**Calculated density and volume per atom for crystals of two elements**

For 14 crystals of two elements, the density and volume per atom were calculated with LAK using VASP, and the results are given below. Mean atomic masses were taken from the formulas and did not come from the calculations.

```
crystal             density (g/cm³)  mean atomic mass (u)  volume per atom (Å³)
MgSi (Cmcm)                    2.57                  26.2                 16.94
FeSi2 (P4/mmm)                 4.98                  37.3                 12.44
BAs (zinc blende)              5.05                  42.9                 14.08
LaH3 (Fm-3m)                   5.26                  35.5                 11.21
CdTe (zinc blende)             5.30                 120.0                 37.58
ZrTi (P4/mmm)                  5.35                  69.5                 21.59
ZrO (P4/mmm)                   5.67                  53.6                 15.69
Ti3In (Fm-3m)                  5.69                  64.6                 18.86
GaN (wurtzite)                 5.90                  41.9                 11.79
PbSe (rock salt)               7.52                 143.1                 31.61
TlSn (P4/mmm)                  8.14                 161.5                 32.94
PdGe (CsCl type)               8.98                  89.5                 16.56
HoBi (CsCl type)               9.71                 187.0                 31.96
HfCo (CsCl type)              11.82                 118.7                 16.68
```

Of all entries, the volume per atom of CdTe was largest (37.58 Å³), and that of LaH3 was smallest (11.21 Å³). As a tendency, the mean atomic mass was higher for crystals with a larger volume per atom.

MgSi was an exception when compared with BAs. Its volume per atom was larger, 16.94 Å³ against 14.08 Å³, and yet its mean atomic mass was lower, 26.2 u against 42.9 u. A similar volume per atom did not mean a similar mean atomic mass: MgSi and HfCo had 16.94 Å³ and 16.68 Å³, yet 26.2 u and 118.7 u.